## Density, lattice parameter a and formation energy of crystals of the Cu3Au type

This table gives calculated density, lattice parameter a and formation energy of 10 crystals of the Cu3Au type. The calculations were done with PBEsol in SIESTA 5.4.2.

| crystal | density (g/cm³) | a (Å) | formation energy (eV/atom) |
|---|---|---|---|
| AgPt3 | 18.76 | 3.944 | 0.026 |
| CuAu3 | 17.22 | 3.981 | −0.015 |
| AuPd3 | 14.17 | 3.925 | −0.039 |
| HfPd3 | 13.41 | 3.950 | −0.891 |
| YIn3 | 7.53 | 4.572 | −0.495 |
| YGa3 | 6.57 | 4.224 | −0.589 |
| NaZn3 | 5.52 | 4.040 | 0.228 |
| YAl3 | 3.75 | 4.221 | −0.461 |
| ScAl3 | 3.10 | 4.071 | −0.479 |
| CaLi3 | 0.96 | 4.719 | 0.065 |

Formation energy and lattice parameter a do not appear to be linked in any clear way here. Down the group, the formation energy does not change in one direction: YAl3 −0.461 eV/atom, YGa3 −0.589 eV/atom, YIn3 −0.495 eV/atom.